### Crystals that contain silver, net spin moment per atom, volume per atom and band gap on the k-point mesh

For 11 crystals that contain silver, net spin moment per atom, volume per atom and band gap on the k-point mesh were calculated with PBE+U in VASP, and the table gives the results. A gap below 0.1 eV counts as zero.

```
crystal             net moment per atom (μB)  volume per atom (Å³)  gap on the k-point mesh (eV)
Mn3AgO4 (R-3c)                          0.00                  11.9                           0.0
LiV4Ag3O12 (Cm)                         0.00                  12.7                           1.6
LiCrAgF6 (P-31c)                        0.22                  12.8                           0.0
AlCoAgF6 (P321)                         0.33                  12.8                           2.3
Li3CrAg2F8 (R-3m)                       0.21                  13.3                           2.6
Na2CoAgO3 (P-1)                         0.00                  14.1                           1.4
CoAg6O4 (P6_3mc)                        0.28                  14.4                           0.0
CoAg5F8 (R-3m)                          0.29                  16.7                           0.0
Gd2Ag2Ge3 (P2_1/m)                      0.00                  21.1                           0.0
Eu6Ag23P (Fm-3m)                        1.44                  22.0                           0.0
Gd2AgSiP (Cmc2_1)                       0.00                  23.1                           0.0
```

Across these crystals, volume per atom and net spin moment per atom appear unrelated.